# Calculated volume per atom, density and formation energy for crystals that contain potassium

We used the unnamed code with PBEsol to calculate the volume per atom, density and formation energy of 8 crystals that contain potassium. The table shows what came out. We did not need any calculation for the mean atomic mass, because it comes straight from the formula.

```json
[
  {"crystal": "K2TaNbO6", "structure": "I4mm", "volume per atom (Å³)": 12.7, "density (g/cm³)": 5.85, "formation energy (eV/atom)": -2.6667, "mean atomic mass (u)": 44.8},
  {"crystal": "K4TiCO6", "structure": "C2", "volume per atom (Å³)": 16.3, "density (g/cm³)": 2.65, "formation energy (eV/atom)": -2.0206, "mean atomic mass (u)": 26.0},
  {"crystal": "KLaH2", "structure": "P-3m1", "volume per atom (Å³)": 19.4, "density (g/cm³)": 3.85, "formation energy (eV/atom)": -0.2193, "mean atomic mass (u)": 45.0},
  {"crystal": "KAg2Cl3", "structure": "Immm", "volume per atom (Å³)": 23.0, "density (g/cm³)": 4.34, "formation energy (eV/atom)": -0.9248, "mean atomic mass (u)": 60.2},
  {"crystal": "KLaTi2Se6", "structure": "P4/mmm", "volume per atom (Å³)": 24.2, "density (g/cm³)": 5.13, "formation energy (eV/atom)": -1.2396, "mean atomic mass (u)": 74.8},
  {"crystal": "K2CoSe2", "structure": "Ibam", "volume per atom (Å³)": 27.4, "density (g/cm³)": 3.58, "formation energy (eV/atom)": -0.6994, "mean atomic mass (u)": 59.0},
  {"crystal": "K5Ba2Sb3", "structure": "I4/mmm", "volume per atom (Å³)": 42.9, "density (g/cm³)": 3.24, "formation energy (eV/atom)": -0.5961, "mean atomic mass (u)": 83.5},
  {"crystal": "KSnI3", "structure": "cubic perovskite", "volume per atom (Å³)": 46.2, "density (g/cm³)": 3.87, "formation energy (eV/atom)": -0.9963, "mean atomic mass (u)": 107.7}
]
```

Most of the time, the crystals whose volume per atom is larger are also the ones whose mean atomic mass is higher. One case that goes against this is K4TiCO6 compared with K2TaNbO6. With a volume per atom of 16.3 Å³ against 12.7 Å³, K4TiCO6 has the larger volume per atom, but its mean atomic mass of 26.0 u is lower than the 44.8 u of K2TaNbO6. KSnI3 comes out with the largest volume per atom in the table, 46.2 Å³, while K2TaNbO6 has the smallest, 12.7 Å³. Whether all of these crystals can be made is not something these calculations answer, and a few exist only on paper.